Calculated values of density and mean nearest-neighbour distance for 11 crystals of space group P3m1 are collected in the table. The calculations used PBE in the unnamed plane-wave code. Mean atomic masses are taken from the formula and are not results of the calculations.

```
crystal       density (g/cm³)  mean nearest-neighbour distance (Å)  mean atomic mass (u)
Si2Sn3Pb3                 6.2                                 2.80                129.24
LaGd3S6                   5.4                                 2.79                 80.30
In2Au4Pd3Sb3              9.9                                 2.74                141.84
Cd2TeSe                   5.4                                 2.73                107.85
FeCoNi                    8.6                                 2.50                 57.82
Al2SbP                    3.4                                 2.47                 51.67
YNbBe2SiGe                5.4                                 2.39                 50.09
TaMoCN                   11.7                                 2.20                 75.73
Si3Ge2C                   3.7                                 2.16                 40.25
Si3Sn2C3                  4.6                                 1.98                 44.71
Al2B2AsPN2                3.6                                 1.79                 26.19
```

The mean nearest-neighbour distance is largest for Si2Sn3Pb3 (2.80 Å) and smallest for Al2B2AsPN2 (1.79 Å). Crystals with a larger mean nearest-neighbour distance mostly have a higher mean atomic mass as well, though not without exceptions. Against the trend, the mean atomic mass of Al2SbP (51.67 u) is lower than that of TaMoCN (75.73 u), even though the mean nearest-neighbour distance of Al2SbP is larger, 2.47 Å against 2.20 Å. With a mean nearest-neighbour distance of 2.80 Å and 2.79 Å, Si2Sn3Pb3 and LaGd3S6 are close, but their mean atomic mass differs clearly, 129.24 u against 80.30 u.